**Results for sheets that contain titanium: density of states near the Fermi level and work function**

This table contains 15 sheets that contain titanium together with their density of states near the Fermi level and work function. None of the values were taken from elsewhere, since I calculated all of them with PBE+D3(BJ) in VASP.

```
crystal	form	DOS within 0.2 eV of the Fermi level (states/eV per atom)	work function (eV)
Ti2Sn2SeS7	2 layers	0.163	6.099
TiS2	5 layers	0.170	5.819
TiWSe2S2	2 layers	0.438	5.751
TiSnSe3S	3 layers	0.236	5.733
ZrTiSn2Se8	single layer	0.222	5.660
TiVS4	single layer	0.561	5.575
Ti2Se3S	single layer	0.215	5.408
TiSeS	3 layers	0.240	5.386
TiSe2	turned 180°, Se over Ti	0.301	5.336
TiCl3	3 layers	0.677	5.202
TiTaSe2S2	single layer	0.460	5.045
ZrTiPTe2	2 layers	0.466	4.942
TiBr3	2 layers	0.733	4.935
Ti4Te6SeS	single layer	0.458	4.850
TiTe2	turned 180°, Te over a deeper Te	0.492	4.785
```

At the top of the range for work function is Ti2Sn2SeS7 with 6.099 eV, and at the bottom is TiTe2 with 4.785 eV. As far as I can see, the density of states near the Fermi level tends to be lower where the work function is larger, with some exceptions. For TiWSe2S2 and Ti2Se3S, the relation is reversed. The work function of TiWSe2S2 is larger (5.751 eV against 5.408 eV), but its density of states near the Fermi level is higher (0.438 states/eV per atom against 0.215 states/eV per atom). Averaged over the 3 crystals that contain tellurium, the work function is 4.859 eV. For the remaining crystals the average is 5.496 eV. Although the work function of ZrTiPTe2 (4.942 eV) hardly differs from that of TiBr3 (4.935 eV), the density of states near the Fermi level is 0.466 states/eV per atom in one case and 0.733 states/eV per atom in the other.